## A comparison of longitudinal speed of sound, density, Young's modulus and transverse speed of sound in crystals of space group P4/mmm

For each of 15 crystals of space group P4/mmm, the longitudinal speed of sound, density, Young's modulus and transverse speed of sound given in the table were obtained from PBEsol calculations carried out with SIESTA.

```
crystal	longitudinal speed of sound (km/s)	density (g/cm³)	Young's modulus (GPa)	transverse speed of sound (km/s)
AgInTe2	3.6	7.539	69	1.9
Sn2TeS	4.0	5.839	76	2.3
TiTaRu2	5.5	12.031	219	2.6
BaSrBiCl	3.2	5.307	42	1.8
TaCo2Rh	6.1	13.307	391	3.4
BaSrPCl	4.3	3.978	58	2.4
K2PdF4	3.4	3.445	31	1.9
AuPt	3.7	20.287	115	1.4
Pb2TeS	3.3	7.845	71	1.9
CsBi	2.7	7.434	48	1.6
CaCuSe2	4.0	4.803	45	1.9
Na2BrCl	3.9	2.760	35	2.2
BaSrSbCl	3.6	4.459	46	2.0
BaSrAsCl	3.9	4.382	54	2.2
AgRu3	5.8	11.968	305	3.1
```

For most pairs of crystals in the table, the one with the higher longitudinal speed of sound also has the higher transverse speed of sound. An exception is AuPt. Its longitudinal speed of sound (3.7 km/s) is higher than that of Pb2TeS (3.3 km/s), yet its transverse speed of sound, 1.4 km/s, is lower than the 1.9 km/s of Pb2TeS. Among the crystals in the table, TaCo2Rh has the highest longitudinal speed of sound, at 6.1 km/s, and CsBi has the lowest longitudinal speed of sound, at 2.7 km/s. In the sequence BaSrPCl 4.3 km/s, BaSrAsCl 3.9 km/s, BaSrSbCl 3.6 km/s, BaSrBiCl 3.2 km/s, only one element changes, descending one group of the periodic table, and each step lowers the longitudinal speed of sound.